Here we collect 9 indium-doped crystals and their change in volume per atom, substitution energy, distance to the site's neighbours and maximum gap near the Fermi level. Every value was calculated with r2SCAN, using the unnamed plane-wave code.

| crystal | crystal structure | defect | change in volume (%) | substitution energy (eV) | mean distance to neighbours (Å) | max. gap near the Fermi level (eV) |
|---|---|---|---|---|---|---|
| Ti3PbO7 | P2_1/m | In-doped, cell of 44 atoms | -0.98 | 0.686 | 2.16 | 2.333 |
| GeSe2 | I-42d | In-doped, cell of 48 atoms | -0.12 | 0.260 | 2.59 | 1.935 |
| ZnH4SeN2 | P2_1 | In-doped, cell of 32 atoms | 6.43 | 1.648 | 2.37 | 1.886 |
| MgSiP2 | I-42d | In-doped, cell of 40 atoms | 0.05 | 1.917 | 2.58 | 1.617 |
| Cu2SiS3 | Cc | In-doped, cell of 36 atoms | 2.44 | 0.255 | 2.46 | 1.478 |
| MgSnAsP | I2_12_12_1 | In-doped, cell of 32 atoms | 0.07 | 0.516 | 2.60 | 1.330 |
| GaP | R-3m | In-doped, cell of 52 atoms | 0.97 | 0.466 | 2.54 | 1.012 |
| ZnCu2SiSe4 | I-4 | In-doped, cell of 32 atoms | 2.84 | 1.664 | 2.70 | 0.791 |
| IrSnSe | P2_1/c | In-doped, cell of 36 atoms | 0.10 | 0.663 | 2.74 | 0.477 |

In terms of distance to the site's neighbours, In-doped Ti3PbO7 sits at the low end with 2.16 Å and In-doped IrSnSe at the high end with 2.74 Å. There is a rough trend that the distance to the site's neighbours is smaller where the maximum gap near the Fermi level is larger. In-doped GeSe2 and In-doped Cu2SiS3 do not follow this. The maximum gap near the Fermi level of In-doped GeSe2 is larger (1.935 eV versus 1.478 eV), but its distance to the site's neighbours of 2.59 Å is larger than the 2.46 Å of In-doped Cu2SiS3. The defects are neutral, and their energies are for atoms exchanged with the pure elements.